Table of calculated density of states near the Fermi level, degree of spin polarisation near the Fermi level and net spin moment per atom: crystals of three elements

The table lists the density of states near the Fermi level, degree of spin polarisation near the Fermi level and net spin moment per atom of 8 crystals of three elements, calculated with LDA in CP2K 2026.2. Before these calculations, we relax all crystal structures with PBEsol.

| crystal | structure | DOS within 0.2 eV of the Fermi level (states/eV per atom) | degree of spin polarisation (%) | net moment per atom (μB) |
|---|---|---|---|---|
| V2FeO6 | C2/m | 0.5 | 100.0 | 0.444 |
| NaNiO2 | R-3m | 0.6 | 99.0 | 0.249 |
| NaVO2 | R-3m | 0.8 | 89.8 | 0.492 |
| Fe6Ge2C | P-62m | 0.7 | 70.1 | 1.364 |
| MnAlCo2 | Heusler | 0.6 | 67.2 | 1.014 |
| CaMn2Sb2 | P-3m1 | 1.3 | 53.9 | 1.408 |
| MnFe3N | P4/mmm | 1.0 | 35.0 | 1.803 |
| ZnCrTe2 | R-3m | 0.4 | 16.9 | 0.865 |

The degree of spin polarisation near the Fermi level ranges from 16.9 % for ZnCrTe2 to 100.0 % for V2FeO6. In general, the degree of spin polarisation near the Fermi level falls as the net spin moment per atom rises, although not in every case.

Counter to this tendency, the degree of spin polarisation near the Fermi level of Fe6Ge2C (70.1 %) is higher than that of ZnCrTe2 (16.9 %), even though the net spin moment per atom of Fe6Ge2C is larger (1.364 μB vs 0.865 μB). Among the 3 crystals that contain oxygen, the mean degree of spin polarisation near the Fermi level is 96.3 %, against 48.6 % for all other entries.